# Density of states near the Fermi level and maximum shift of a host atom in point defects in crystals that contain ruthenium

VASP calculations with r2SCAN provided the density of states near the Fermi level and maximum shift of a host atom of the 17 point defects in crystals that contain ruthenium in the table.

\begin{tabular}{lrrrr}
\hline
crystal & crystal structure & defect & DOS within 0.4 eV of the Fermi level (states/eV per atom) & max. shift of a host atom (Å) \\
\hline
RuReB4 & P-6m2 & Ru vacancy, cell of 23 atoms & 0.3 & 0.10 \\
PdRuSi4 & R-3m & Pd vacancy, cell of 23 atoms & 0.3 & 0.55 \\
Ru2B3 & P6\_3/mmc & Ru-on-B antisite (6-fold site), cell of 40 atoms & 0.4 & 0.18 \\
Al4CuRu & P4/mmm & Al interstitial, cell of 25 atoms & 0.4 & 0.06 \\
HfRuP & P-62m & O interstitial, cell of 28 atoms & 0.4 & 0.75 \\
RuWO4 & Cmmm & Ru-on-W antisite, cell of 24 atoms & 0.5 & 0.13 \\
Al2CoRu & P4/mmm & Ru vacancy, cell of 31 atoms & 0.5 & 0.04 \\
NbRuO4 & Cmmm & Ru vacancy, cell of 23 atoms & 0.6 & 0.30 \\
V2RuMo & Heusler & Mo vacancy, cell of 31 atoms & 0.6 & 0.05 \\
AlRu & CsCl type & Al-on-Ru antisite, cell of 32 atoms & 0.6 & 0.11 \\
BaNiRuAs2 & I-4m2 & Ru vacancy, cell of 24 atoms & 0.7 & 0.17 \\
BaRu2As2 & I4/mmm & Ru-on-As antisite, cell of 25 atoms & 0.7 & 0.33 \\
Ti2TaNbRu4 & R-3m & Nb-on-Ru antisite (next to 1 Nb, 3 Ta and 4 Ti), cell of 32 atoms & 0.7 & 0.05 \\
Al4Ir2Ru2Mo & P3m1 & Ru-on-Ir antisite (next to 7 Al and 1 Ru), cell of 36 atoms & 0.7 & 0.11 \\
Nb2PtRu & P4/mmm & Nb-on-Pt antisite, cell of 32 atoms & 0.7 & 0.29 \\
YRu3B2 & P6/mmm & Y vacancy, cell of 35 atoms & 0.8 & 0.40 \\
PtRu & WC type & N interstitial, cell of 37 atoms & 1.2 & 0.39 \\
\hline
\end{tabular}

For these crystals, the density of states near the Fermi level and the maximum shift of a host atom appear unrelated.